# Calculated transverse speed of sound, bulk modulus, Poisson's ratio and mean nearest-neighbour distance of crystals that contain potassium

Listed below are the transverse speed of sound, bulk modulus, Poisson's ratio and mean nearest-neighbour distance of 13 crystals that contain potassium. The numbers come from calculations with PBEsol as the method and VASP as the code.

```
crystal            transverse speed of sound (km/s)  bulk modulus (GPa)  Poisson's ratio  mean nearest-neighbour distance (Å)
KN3 (R-3m)                                    1.681                18.2            0.381                                 1.60
RbK2TaO8 (I-4)                                1.892                33.6            0.304                                 1.85
KB6 (Pm-3m)                                   6.627               137.5            0.202                                 1.87
K2TaSbO6 (P4/mmm)                             4.467               183.1            0.222                                 2.15
RbKS3 (Cmc2_1)                                1.937                17.6            0.261                                 2.53
RbKWCl6 (F-43m)                               1.472                15.9            0.284                                 2.60
KMnAs (P4/nmm)                                2.160                22.9            0.179                                 2.76
K3AuO (Pm-3m)                                 1.805                21.3            0.252                                 2.82
CsK3H4 (Pm-3m)                                2.111                13.2            0.210                                 2.92
K4IF3 (Pm-3m)                                 2.046                18.9            0.265                                 3.04
K2HBr (P4/mmm)                                2.039                15.1            0.255                                 3.15
RbKBr2 (P4/mmm)                               1.544                14.6            0.283                                 3.36
CsKI2 (P4/mmm)                                1.186                10.8            0.301                                 3.70
```

In most pairs of crystals, the one with the higher Poisson's ratio has the lower transverse speed of sound. The tendency does not hold for RbK2TaO8 compared with RbKBr2. With 0.304 its Poisson's ratio is higher than the 0.283 of RbKBr2, while its transverse speed of sound of 1.892 km/s is higher than 1.544 km/s. No crystal here exceeds KB6 in transverse speed of sound, which reaches 6.627 km/s, and none falls below CsKI2, which comes to 1.186 km/s.